Crystals that contain boron: minimum direct gaps

For this table we took 11 crystals that contain boron and ran HSE06@PBE calculations in GPAW to get their minimum direct gaps. We did not relax the structures in these runs. That had been done beforehand with PBEsol. We did not compute the mean atomic mass. We just read it off the chemical formula.

```json
[
  {"crystal": "AlB5Sb6", "structure": "Cm", "mean atomic mass (u)": 67.6, "minimum direct gap (eV)": 1.0},
  {"crystal": "Ga2BAs3", "structure": "I-4m2", "mean atomic mass (u)": 62.5, "minimum direct gap (eV)": 1.3},
  {"crystal": "GaBAs2", "structure": "R3m", "mean atomic mass (u)": 57.6, "minimum direct gap (eV)": 1.0},
  {"crystal": "Ga2InBN4", "structure": "Pm", "mean atomic mass (u)": 40.1, "minimum direct gap (eV)": 2.5},
  {"crystal": "InBN2", "structure": "R3m", "mean atomic mass (u)": 38.4, "minimum direct gap (eV)": 1.9},
  {"crystal": "GaBSeO2", "structure": "Ima2", "mean atomic mass (u)": 38.3, "minimum direct gap (eV)": 2.6},
  {"crystal": "AlGa2BP4", "structure": "P3m1", "mean atomic mass (u)": 37.6, "minimum direct gap (eV)": 1.5},
  {"crystal": "AlInBN3", "structure": "P2_1", "mean atomic mass (u)": 32.4, "minimum direct gap (eV)": 3.8},
  {"crystal": "SrSnB2O6", "structure": "R-3", "mean atomic mass (u)": 32.4, "minimum direct gap (eV)": 6.2},
  {"crystal": "GeB12C2", "structure": "Cm", "mean atomic mass (u)": 15.1, "minimum direct gap (eV)": 3.3},
  {"crystal": "AlB3N4", "structure": "P-43m", "mean atomic mass (u)": 14.4, "minimum direct gap (eV)": 5.0}
]
```

We grouped together the 5 crystals that contain gallium. Their minimum direct gap averaged 1.8 eV, while the other crystals averaged 3.5 eV. As a tendency rather than a strict rule, the crystals with the higher mean atomic masses had the smaller minimum direct gaps. One exception was Ga2InBN4 against AlGa2BP4. Ga2InBN4 had the higher mean atomic mass (40.1 u against 37.6 u), yet its minimum direct gap was larger, 2.5 eV against 1.5 eV.